# Calculated substitution energy, distance to the site's neighbours and change in volume per atom: point defects in crystals that contain carbon

Calculated substitution energy, distance to the site's neighbours and change in volume per atom are given here for 11 point defects in crystals that contain carbon. The method is MACE-MPA-0, and the program is MACE 0.3.16.

```
crystal   crystal structure                      defect  substitution energy (eV)  mean distance to neighbours (Å)  change in volume (%)
Ta2CN                  Pmma   H-doped, cell of 32 atoms                     2.366                            2.273                  0.10
ZrTaCN               P4/mmm   O-doped, cell of 32 atoms                    -1.465                            2.306                  0.15
Ti2C                   R-3m   O-doped, cell of 36 atoms                    -3.069                            2.122                 -0.20
Si8Ge3C5                P-4  As-doped, cell of 32 atoms                    -0.134                            2.373                  4.37
SiC                  P6_3mc  Cr-doped, cell of 48 atoms                     2.687                            1.921                  0.24
Zn2C                 rutile  Pt-doped, cell of 24 atoms                    -0.353                            2.135                 -0.29
NbVC2                 P-6m2   S-doped, cell of 36 atoms                    -0.796                            2.351                  1.87
SiGe6C                 P3m1  Ga-doped, cell of 32 atoms                     0.068                            2.404                 -0.27
LiC6                 P6/mmm   N-doped, cell of 28 atoms                     0.689                            1.437                  1.53
VC                rock salt   B-doped, cell of 32 atoms                    -0.410                            2.148                  0.46
TaC                 WC type  Se-doped, cell of 36 atoms                     0.939                            2.473                  2.88
```

The substitution energy does not follow the change in volume per atom in any clear way here. The substitution energy ranges from -3.069 eV for O-doped Ti2C to 2.687 eV for Cr-doped SiC.

The defects are neutral. Their energies refer to atoms exchanged with the pure elements.